**Table of density and volume per atom for crystals that contain barium**

17 crystals that contain barium. Columns: density and volume per atom. Values calculated with MACE-MPA-0, run in MACE 0.3.16. Mean atomic mass: taken from the formula, not computed.

| crystal | density (g/cm³) | volume per atom (Å³) | mean atomic mass (u) |
|---|---|---|---|
| Ba4TeSe3 (Pm-3m) | 4.9 | 38.96 | 114.2 |
| BaCd2P2 (P-3m1) | 5.4 | 26.18 | 84.8 |
| Ba2ZnCdSe2O2 (Pm) | 5.5 | 24.29 | 80.3 |
| Ba2CuTeO2 (P4/mmm) | 6.2 | 22.29 | 83.0 |
| BaCoCuAs2 (I-4m2) | 6.5 | 20.91 | 81.9 |
| Ba2BiSbO6 (P4/mmm) | 7.0 | 16.58 | 70.1 |
| BaSb2O6 (P-31m) | 5.4 | 16.44 | 53.0 |
| Ba4ZrHfPb2O12 (I4/mmm) | 7.5 | 15.76 | 71.3 |
| Ba2GeO4 (I4/mmm) | 6.3 | 15.44 | 58.8 |
| Ba3ZrNbSnO9 (Amm2) | 6.4 | 14.94 | 57.3 |
| BaCaZr2O6 (Fm-3m) | 5.1 | 14.91 | 45.6 |
| BaSrZr2O6 (I-42m) | 5.6 | 14.91 | 50.3 |
| BaNbNO2 (P4mm) | 6.2 | 14.89 | 55.2 |
| Ba2ZnMoO6 (Fm-3m) | 6.3 | 13.93 | 53.2 |
| Ba3Ti2SnO9 (Pmm2) | 6.2 | 13.81 | 51.4 |
| BaSrMn2O6 (P-6m2) | 5.2 | 13.81 | 43.1 |
| BaCaV2O6 (P-6m2) | 4.6 | 13.61 | 37.5 |

Crystals with a larger volume per atom mostly have a higher mean atomic mass as well. Exception: BaSb2O6 has the larger volume per atom (16.44 Å³ vs 14.94 Å³ for Ba3ZrNbSnO9), but its mean atomic mass is lower (53.0 u vs 57.3 u).

One more deviation concerns BaCaZr2O6 and Ba2ZnMoO6. Of the two, BaCaZr2O6 has the larger volume per atom, 14.91 Å³ to 13.93 Å³. Its mean atomic mass (45.6 u) is nevertheless lower than that of Ba2ZnMoO6 (53.2 u). Of all entries, Ba4TeSe3 has the largest volume per atom and BaCaV2O6 the smallest (38.96 Å³ and 13.61 Å³). Crystals that contain oxygen: 14, mean volume per atom 16.11 Å³. All others: mean 28.68 Å³.

These calculations do not show whether all of these crystals can be made. Some exist only on paper.